Minimum direct gaps for a set of crystals of space group Imm2 that contain sulfur

For 10 crystals of space group Imm2 that contain sulfur, the minimum direct gaps below were computed with GLLB-SC using GPAW. Each structure was first relaxed with PBE. The mean atomic mass is not a calculated result but follows from the formula.

```
crystal    minimum direct gap (eV)  mean atomic mass (u)
MgPb2SeS2                     1.97                 96.97
Cd2HgSeS2                     0.92                 94.75
MgCd2Se2S                     2.48                 73.19
ZnCd2SeS2                     1.91                 72.22
BeCd2Se2S                     2.14                 70.64
Na2Bi2SO3                     2.92                 68.00
Zn2CdSeS2                     2.24                 64.38
BeCd2SeS2                     2.33                 62.82
Zn2CdS3                       2.86                 56.56
Mg3Se2S                       5.09                 43.82
```

Where the mean atomic mass is higher, the minimum direct gap tends to be smaller. The trend fails for MgCd2Se2S against BeCd2Se2S. With the higher mean atomic mass (73.19 u against 70.64 u), MgCd2Se2S has the larger minimum direct gap (2.48 eV against 2.14 eV). Averaged over the 7 crystals that contain cadmium, the minimum direct gap is 2.13 eV, against 3.33 eV for the remainder.